Results for crystals of space group I4/mmm that contain silicon: lattice parameter a and elastic constant C33

For 13 crystals of space group I4/mmm that contain silicon, the lattice parameter a and elastic constant C33 were calculated with PBEsol using VASP, and the results are collected in the table below.

<table>
<tr><th>crystal</th><th>a (Å)</th><th>C33 (GPa)</th></tr>
<tr><td>BaMg2Si2</td><td>4.61</td><td>82</td></tr>
<tr><td>SrCo2Si2</td><td>3.90</td><td>87</td></tr>
<tr><td>LaYSi</td><td>4.45</td><td>133</td></tr>
<tr><td>SrCu2Si2</td><td>4.14</td><td>168</td></tr>
<tr><td>LaRu2Si2</td><td>4.20</td><td>182</td></tr>
<tr><td>LaOs2Si2</td><td>4.20</td><td>210</td></tr>
<tr><td>NiRu2Si6</td><td>3.81</td><td>218</td></tr>
<tr><td>LaIr2Si2</td><td>4.10</td><td>230</td></tr>
<tr><td>NiIr2Si6</td><td>3.94</td><td>235</td></tr>
<tr><td>ThNi2Si2</td><td>4.05</td><td>247</td></tr>
<tr><td>ZrNi2Si2</td><td>3.73</td><td>294</td></tr>
<tr><td>ZrRu2Si2</td><td>4.05</td><td>315</td></tr>
<tr><td>NbNi2Si2</td><td>3.57</td><td>332</td></tr>
</table>

There is a broad tendency for a larger lattice parameter a to go with a lower elastic constant C33. For LaOs2Si2 and SrCo2Si2 the pattern is reversed: LaOs2Si2 has the larger lattice parameter a (4.20 Å vs 3.90 Å) but the higher elastic constant C33 (210 GPa vs 87 GPa). Another such case is ZrRu2Si2. Its lattice parameter a is larger than that of NiRu2Si6 (4.05 Å and 3.81 Å respectively), yet its elastic constant C33 is higher (315 GPa as opposed to 218 GPa). Of the crystals listed, NbNi2Si2 has the highest elastic constant C33 (332 GPa) and BaMg2Si2 the lowest (82 GPa). For SrCo2Si2, the lattice parameter a is 3.90 Å and the elastic constant C33 87 GPa. For NiIr2Si6, the figures are 3.94 Å and 235 GPa, so a similar lattice parameter a comes with a clearly different elastic constant C33. The mean elastic constant C33 is 265 GPa among the 5 crystals that contain nickel and 176 GPa among the rest.